Using GPAW, the volume per atom, formation energy and density of the 7 crystals that contain selenium collected in this table were computed with PBEsol. As for the mean atomic mass, it is fixed by the formula and does not depend on the calculations.

| crystal | structure | volume per atom (Å³) | mean atomic mass (u) | formation energy (eV/atom) | density (g/cm³) |
|---|---|---|---|---|---|
| Al2In2Se5S | C2 | 22.22 | 71 | −0.6572 | 5.309 |
| Ga2CuAgSe4 | I-4 | 23.06 | 78 | −0.4298 | 5.641 |
| La2Se2S | P-6m2 | 33.86 | 94 | −1.7406 | 4.589 |
| GaGeBiSe4 | I-4m2 | 24.03 | 95 | −0.2164 | 6.586 |
| NaTlSe2 | R-3m | 24.95 | 96 | −0.5179 | 6.410 |
| Zn2Hg2Te2SeS | P3m1 | 27.41 | 112 | −0.3417 | 6.803 |
| Cd2Pb3Te2Se3 | C2/m | 27.68 | 134 | −0.4085 | 8.030 |

In most cases, a higher density goes together with a higher mean atomic mass. One deviation concerns Al2In2Se5S and La2Se2S, where the density is higher for Al2In2Se5S (5.309 g/cm³, compared with 4.589 g/cm³ for La2Se2S) but the mean atomic mass of Al2In2Se5S (71 u) is lower than that of La2Se2S (94 u). The lower density of La2Se2S compared with Al2In2Se5S comes from the volume per atom, which is 33.86 Å³ against 22.22 Å³. This larger volume more than makes up for the heavier atoms of La2Se2S. On average, crystals that contain sulfur (3 of them) show a density of 5.567 g/cm³, and the others one of 6.667 g/cm³. At the upper end of the range of density lies Cd2Pb3Te2Se3 with 8.030 g/cm³, and at the lower end La2Se2S with 4.589 g/cm³.

From calculations of this kind alone, it is not clear that all of these crystals can be made, and some exist only on paper.